Calculated densities of states near the Fermi level for crystals of three elements

The densities of states near the Fermi level given here for 12 crystals of three elements were obtained by calculation, using PBE+D3(BJ) as implemented in Quantum ESPRESSO 7.5. Structural relaxation was done beforehand with PBE, and the values here were calculated on those structures. The mean atomic mass needs no calculation. It is given by the formula of each crystal.

| crystal | structure | DOS within 0.2 eV of the Fermi level (states/eV per atom) | mean atomic mass (u) |
|---|---|---|---|
| InAg2Au | Heusler | 0.280 | 131.9 |
| BaCaAl8 | Cmmm | 0.261 | 39.3 |
| CuBiTe2 | R3m | 0.299 | 131.9 |
| SrGa2In2 | Imm2 | 0.308 | 91.3 |
| CuBiSe2 | R3m | 0.326 | 107.6 |
| MgSiP2 | R-3m | 0.383 | 28.6 |
| CaSiGe | R3m | 0.192 | 46.9 |
| La2InCu2 | P4/mbm | 0.765 | 103.9 |
| Na4Tl3Cu | P-4m2 | 0.392 | 96.1 |
| MgSiAs2 | R-3m | 0.436 | 50.6 |
| Na4Tl3Au | P-4m2 | 0.374 | 112.8 |
| GaSbP2 | P3m1 | 0.368 | 63.4 |

There is no clear connection between the mean atomic mass and the density of states near the Fermi level among these crystals. Of all crystals in the table, La2InCu2 has the highest density of states near the Fermi level (0.765 states/eV per atom) and CaSiGe the lowest (0.192 states/eV per atom).